Table of distance to the site's neighbours, change in volume per atom and maximum gap near the Fermi level for point defects in crystals that contain oxygen

The distance to the site's neighbours, change in volume per atom and maximum gap near the Fermi level given here for 8 point defects in crystals that contain oxygen came from LDA calculations run in Quantum ESPRESSO.

<table>
<tr><th>crystal</th><th>crystal structure</th><th>defect</th><th>mean distance to neighbours (Å)</th><th>change in volume (%)</th><th>max. gap near the Fermi level (eV)</th></tr>
<tr><td>Sr3Ca2O5</td><td>C2/m</td><td>Sc-doped, cell of 30 atoms</td><td>2.21</td><td>-3.486</td><td>3.2</td></tr>
<tr><td>ZrO2</td><td>P4_2/nmc</td><td>Ti-doped, cell of 24 atoms</td><td>2.17</td><td>-1.405</td><td>3.6</td></tr>
<tr><td>MgO</td><td>rock salt</td><td>25% F</td><td>2.16</td><td>12.531</td><td>3.1</td></tr>
<tr><td>NbBO4</td><td>I4_1/amd</td><td>W-doped, cell of 36 atoms</td><td>2.03</td><td>0.078</td><td>2.6</td></tr>
<tr><td>NaNbO3</td><td>R3c</td><td>Ta-doped, cell of 40 atoms</td><td>1.98</td><td>0.000</td><td>2.7</td></tr>
<tr><td>WMoO6</td><td>P4mm</td><td>Ta-doped, cell of 32 atoms</td><td>1.96</td><td>0.888</td><td>0.5</td></tr>
<tr><td>WO3</td><td>P4/nmm</td><td>25% Ti</td><td>1.90</td><td>-0.063</td><td>1.3</td></tr>
<tr><td>In2Ge2O7</td><td>C2/m</td><td>25% Si</td><td>1.63</td><td>-2.577</td><td>2.5</td></tr>
</table>

- In most pairs of crystals, the one with the larger distance to the site's neighbours also had the larger maximum gap near the Fermi level.
- Ta-doped WMoO6 and In2Ge2O7 with 25% Si did not fit this. The distance to the site's neighbours of Ta-doped WMoO6 was larger (1.96 Å against 1.63 Å), but its maximum gap near the Fermi level, 0.5 eV, was smaller than the 2.5 eV of In2Ge2O7 with 25% Si.
- A close match in distance to the site's neighbours (1.98 Å for Ta-doped NaNbO3, 1.96 Å for Ta-doped WMoO6) did not carry over to the maximum gap near the Fermi level, which was 2.7 eV and 0.5 eV respectively.